**Comparing maximum zone-centre phonon frequency without LO shift and density across crystals that contain nitrogen**

Here we look at 10 crystals that contain nitrogen. Their maximum zone-centre phonon frequency without LO shift and density were calculated with PET-OMat-S, using UPET 0.3.1, and are given in the table.

<table>
<tr><th>crystal</th><th>structure</th><th>max. phonon at Γ, no LO shift (cm⁻¹)</th><th>density (g/cm³)</th></tr>
<tr><td>Ga4N</td><td>Pm-3m</td><td>204.26</td><td>5.8</td></tr>
<tr><td>TiMo3N4</td><td>Pm-3m</td><td>403.82</td><td>8.1</td></tr>
<tr><td>W5MoN6</td><td>P-6m2</td><td>469.71</td><td>14.7</td></tr>
<tr><td>Cr2WMoN4</td><td>P3m1</td><td>620.92</td><td>9.8</td></tr>
<tr><td>AlIn4As2N3</td><td>R3m</td><td>671.71</td><td>5.8</td></tr>
<tr><td>Al2GaSb2N</td><td>P3m1</td><td>684.13</td><td>4.5</td></tr>
<tr><td>Al4Ga4AsN7</td><td>Cm</td><td>773.59</td><td>4.7</td></tr>
<tr><td>HfSi5N8</td><td>Pm</td><td>1079.11</td><td>4.4</td></tr>
<tr><td>Sc3In4BN8</td><td>P3m1</td><td>1140.52</td><td>5.2</td></tr>
<tr><td>LuScC3N6</td><td>Cm</td><td>2104.86</td><td>4.4</td></tr>
</table>

Most of the time, the crystals whose density is higher are the ones whose maximum zone-centre phonon frequency without LO shift is lower. One case that goes against this is Cr2WMoN4 compared with Ga4N. With a density of 9.8 g/cm³ against 5.8 g/cm³, Cr2WMoN4 has the higher density, but its maximum zone-centre phonon frequency without LO shift of 620.92 cm⁻¹ is higher than the 204.26 cm⁻¹ of Ga4N. Sc3In4BN8 compared with Al2GaSb2N does not follow the tendency either. With 5.2 g/cm³ against 4.5 g/cm³, Sc3In4BN8 has the higher density, yet Sc3In4BN8 has a maximum zone-centre phonon frequency without LO shift of 1140.52 cm⁻¹, which is higher than the 684.13 cm⁻¹ we got for Al2GaSb2N. The highest maximum zone-centre phonon frequency without LO shift we found belongs to LuScC3N6, at 2104.86 cm⁻¹. The lowest belongs to Ga4N, at 204.26 cm⁻¹.